This table gives calculated energy above the bulk and band gap of 13 sheets that contain lead. The calculations were done with r2SCAN+rVV10 in VASP 6.6.1.

```
crystal,form,energy above the bulk (J/m²),band gap (eV)
SnPbTe2,3 layers,0.49,0.319
MgPbO2,single layer,0.26,2.557
SnPbO2,2 layers,0.42,1.572
PbPTe3,2 layers,0.25,1.239
PbSe,3 layers,0.50,1.320
SnPb3O4,single layer,0.43,2.834
PbO,4 layers,0.31,1.832
PbSnS2,3 layers,0.65,0.302
PbBr2,4 layers,0.18,2.884
PbSb2Te4,single layer,0.31,0.997
PbI2,3 layers,0.18,2.743
PbIF,2 layers,0.25,2.455
PbIBr,2 layers,0.18,2.932
```

A higher energy above the bulk tends to come with a smaller band gap. The trend does not always hold. SnPb3O4 has a higher energy above the bulk than PbPTe3 (0.43 J/m² against 0.25 J/m²), yet its band gap is larger: 2.834 eV compared with 1.239 eV. Crystals that contain tin, 4 in number, average 0.50 J/m² in energy above the bulk, compared with 0.27 J/m² for the rest.